The table below gives the elastic constant C11, elastic constant C33 and Young's modulus of 12 crystals of two elements. All values were obtained from EAM calculations carried out in LAMMPS.

| crystal | C11 (GPa) | C33 (GPa) | Young's modulus (GPa) |
|---|---|---|---|
| Co3Pd2 (I4/mmm) | 280.57 | 202.2 | 157.20 |
| Ni2Cu5 (R-3m) | 247.38 | 281.0 | 155.06 |
| CoCu (P4/nmm) | 242.51 | 170.8 | 150.16 |
| Cu8Pt (I4/mmm) | 227.80 | 168.2 | 147.86 |
| Cu6Pt (R-3m) | 210.44 | 238.9 | 114.12 |
| Co11Pd3 (P3m1) | 257.90 | 290.5 | 155.08 |
| TaCu2 (P6/mmm) | 205.22 | 315.6 | 139.98 |
| Al3Cu (P-3m1) | 147.76 | 97.3 | 77.51 |
| WMo8 (I4/mmm) | 464.15 | 464.1 | 329.89 |
| Ag4Mo (I4/m) | 139.30 | 125.2 | 89.05 |
| Ag4Au (R-3m) | 168.11 | 167.7 | 86.17 |
| Ti2Al3 (R-3m) | 105.87 | 103.7 | 57.03 |

The highest elastic constant C11 in the table is that of WMo8 (464.15 GPa), and the lowest is that of Ti2Al3 (105.87 GPa). A higher Young's modulus is, on the whole, accompanied by a higher elastic constant C11. The comparison of TaCu2 with Cu6Pt runs counter to this trend. Although TaCu2 has the higher Young's modulus of the two (139.98 GPa against 114.12 GPa), its elastic constant C11 is lower (205.22 GPa against 210.44 GPa).